# Calculated c-axis Drude plasma energy, c-axis product of resistivity and mean free path and density of states near the Fermi level of crystals of space group P6/mmm

The table below collects the calculated c-axis Drude plasma energy, c-axis product of resistivity and mean free path and density of states near the Fermi level of 11 crystals of space group P6/mmm, obtained with PBE in VASP.

\begin{tabular}{lrrr}
\hline
crystal & c-axis Drude plasma energy (eV) & c-axis product of resistivity and mean free path (×10⁻¹⁶ Ω m²) & DOS within 0.2 eV of the Fermi level (states/eV per atom) \\
\hline
VP2 & 9.570 & 4.14 & 0.91 \\
TiGa2 & 4.598 & 9.41 & 0.85 \\
TaAl2 & 5.043 & 9.23 & 0.66 \\
LaGa2 & 3.341 & 21.33 & 0.54 \\
SrGa2 & 2.818 & 34.05 & 0.46 \\
TaC2 & 9.592 & 4.42 & 0.45 \\
Al & 11.943 & 5.41 & 0.43 \\
ZrAl2 & 6.582 & 7.70 & 0.40 \\
BaAu2 & 3.158 & 38.09 & 0.30 \\
HfC2 & 6.468 & 10.18 & 0.28 \\
AlB2 & 10.260 & 6.75 & 0.12 \\
\hline
\end{tabular}

With 0.91 states/eV per atom, VP2 has the highest density of states near the Fermi level in the table, and AlB2 has the lowest, at 0.12 states/eV per atom. Judging from this table, the density of states near the Fermi level says little about the c-axis Drude plasma energy.